Each of the 11 films with (11-20) faces that contain selenium in the table was calculated with HSE06@PBE in GPAW, and the rows give the resulting ionisation energy, electron affinity and minimum direct gap. The structures used here had been relaxed beforehand with a different method, LDA.

```json
[
  {"crystal": "MgSnSeS(11-20)", "crystal structure": "R3m", "film": "3.9 Å", "ionisation energy (eV)": 5.69, "electron affinity (eV)": 2.65, "minimum direct gap (eV)": 3.23},
  {"crystal": "Zn4SeS3(11-20)", "crystal structure": "P3m1", "film": "3.8 Å", "ionisation energy (eV)": 6.98, "electron affinity (eV)": 2.76, "minimum direct gap (eV)": 4.22},
  {"crystal": "Mg2SeS(11-20)", "crystal structure": "R3m", "film": "14.2 Å", "ionisation energy (eV)": 6.85, "electron affinity (eV)": 2.93, "minimum direct gap (eV)": 3.92},
  {"crystal": "MgZnSe2(11-20)", "crystal structure": "R3m", "film": "6.1 Å", "ionisation energy (eV)": 6.43, "electron affinity (eV)": 3.11, "minimum direct gap (eV)": 3.32},
  {"crystal": "Zn2SeS(11-20)", "crystal structure": "P3m1", "film": "5.8 Å", "ionisation energy (eV)": 6.66, "electron affinity (eV)": 3.12, "minimum direct gap (eV)": 3.61},
  {"crystal": "Zn2TeSe(11-20)", "crystal structure": "P3m1", "film": "6.1 Å", "ionisation energy (eV)": 6.13, "electron affinity (eV)": 3.20, "minimum direct gap (eV)": 3.07},
  {"crystal": "ZnCdSe2(11-20)", "crystal structure": "R3m", "film": "4.1 Å", "ionisation energy (eV)": 6.34, "electron affinity (eV)": 3.29, "minimum direct gap (eV)": 3.05},
  {"crystal": "YAgSe2(11-20)", "crystal structure": "P3m1", "film": "6.2 Å", "ionisation energy (eV)": 5.56, "electron affinity (eV)": 3.37, "minimum direct gap (eV)": 2.36},
  {"crystal": "Pb3TeSeS(11-20)", "crystal structure": "P3m1", "film": "8.6 Å", "ionisation energy (eV)": 4.99, "electron affinity (eV)": 3.45, "minimum direct gap (eV)": 1.58},
  {"crystal": "Zn2CdSe3(11-20)", "crystal structure": "P3m1", "film": "6.1 Å", "ionisation energy (eV)": 6.25, "electron affinity (eV)": 3.48, "minimum direct gap (eV)": 2.77},
  {"crystal": "MgHgSe2(11-20)", "crystal structure": "P3m1", "film": "8.5 Å", "ionisation energy (eV)": 6.33, "electron affinity (eV)": 4.01, "minimum direct gap (eV)": 2.33}
]
```

As a rule, where the electron affinity is larger, the minimum direct gap is smaller. Compare Mg2SeS(11-20) with MgSnSeS(11-20): although Mg2SeS(11-20) has the larger electron affinity, 2.93 eV as opposed to 2.65 eV, its minimum direct gap (3.92 eV) is larger than that of MgSnSeS(11-20) (3.23 eV). Pb3TeSeS(11-20) and Zn2CdSe3(11-20) have nearly the same electron affinity, 3.45 eV and 3.48 eV, but clearly different minimum direct gap: 1.58 eV against 2.77 eV.